### Table of calculated maximum shift of a host atom and defect formation energy for point defects in crystals that contain silver

Calculations with PET-OMat-S in UPET were carried out for 13 point defects in crystals that contain silver. The table gives the resulting maximum shift of a host atom and defect formation energy.

| crystal | crystal structure | defect | max. shift of a host atom (Å) | defect formation energy (eV) |
|---|---|---|---|---|
| Al3Ag | P4/mmm | Al interstitial, −1% biaxial strain in the (001) plane, cell of 33 atoms | 1.96 | 2.70 |
| CaHfAg2Sb4 | P4mm | Sb interstitial, cell of 33 atoms | 1.65 | 2.60 |
| InAgAu3 | P3m1 | In-on-Au antisite (next to 3 Ag, 6 Au and 2 In), cell of 30 atoms | 0.41 | -0.05 |
| BaAgBi | P6_3/mmc | H interstitial, cell of 25 atoms | 0.39 | 0.32 |
| Cu3Ag2Se4 | P-43m | Ag vacancy (site 2 of 2), cell of 35 atoms | 0.27 | 0.05 |
| Cu5Ag3O4 | P2/m | Ag vacancy (site 2 of 3), cell of 23 atoms | 0.23 | 0.34 |
| TaAgO3 | R-3c | Ag-on-Ta antisite, cell of 40 atoms | 0.21 | 11.98 |
| AgInTe2 | I-42d | Te-on-In antisite, cell of 32 atoms | 0.16 | 2.00 |
| YAg | CsCl type | Y-on-Ag antisite, cell of 32 atoms | 0.16 | 1.01 |
| NaAg2 | cubic Laves | H interstitial, cell of 25 atoms | 0.09 | 0.56 |
| AgAu3 | Cu3Au type | Au vacancy, cell of 31 atoms | 0.08 | 0.53 |
| AlAg3 | Cu3Au type | Al-on-Ag antisite, cell of 32 atoms | 0.06 | -0.09 |
| Ag5Au3 | P-6m2 | Ag vacancy (site 2 of 3), cell of 23 atoms | 0.05 | 0.68 |

Of the crystals in the table, the Ag-on-Ta antisite in TaAgO3 has the highest defect formation energy at 11.98 eV, and the Al-on-Ag antisite in AlAg3 the lowest at -0.09 eV. For the crystals listed, the maximum shift of a host atom gives no reliable indication of the defect formation energy. The defects considered are neutral. Their energies are given relative to the pure elements, with which atoms are exchanged.